Formation energy and minimum direct gap for a set of crystals that contain silicon

Given: the formation energy and minimum direct gap of 10 crystals that contain silicon, as calculated with LDA in GPAW. The mean atomic mass is not a calculated result. It follows from the formula.

| crystal | structure | mean atomic mass (u) | formation energy (eV/atom) | minimum direct gap (eV) |
|---|---|---|---|---|
| Si2GeN4 | R3m | 26.40 | -0.9870 | 2.602 |
| ZrSiO4 | I-4m2 | 30.55 | -3.2543 | 3.585 |
| ZrSiGe2O6 | P4/mmm | 36.06 | -2.1750 | 1.234 |
| Lu2Si3O9 | P6_3/mcm | 41.30 | -3.3417 | 4.560 |
| Zn4Si3GeP8 | P-4 | 41.64 | -0.3030 | 1.156 |
| HfSiGeSnO8 | P-1 | 43.83 | -2.6287 | 2.290 |
| LaTaSiGeO8 | I-4m2 | 45.71 | -2.8718 | 3.228 |
| MgSiAs2 | I-42d | 50.56 | -0.3027 | 1.057 |
| Si3Ge4Sn | P-43m | 61.69 | 0.0546 | 0.232 |
| Si2Ge3Sn | Imm2 | 65.46 | 0.0433 | 0.498 |

Crystals with a higher formation energy mostly have a smaller minimum direct gap. Si2GeN4 and ZrSiGe2O6 go against it. Although the formation energy of Si2GeN4 (-0.9870 eV/atom) is higher than that of ZrSiGe2O6 (-2.1750 eV/atom), its minimum direct gap (2.602 eV) is larger than the 1.234 eV of ZrSiGe2O6. Of these, Si3Ge4Sn has the highest formation energy (0.0546 eV/atom) and Lu2Si3O9 the lowest formation energy (-3.3417 eV/atom). Those that contain oxygen, 5 in all, average -2.8543 eV/atom in formation energy. The remaining crystals average -0.2990 eV/atom.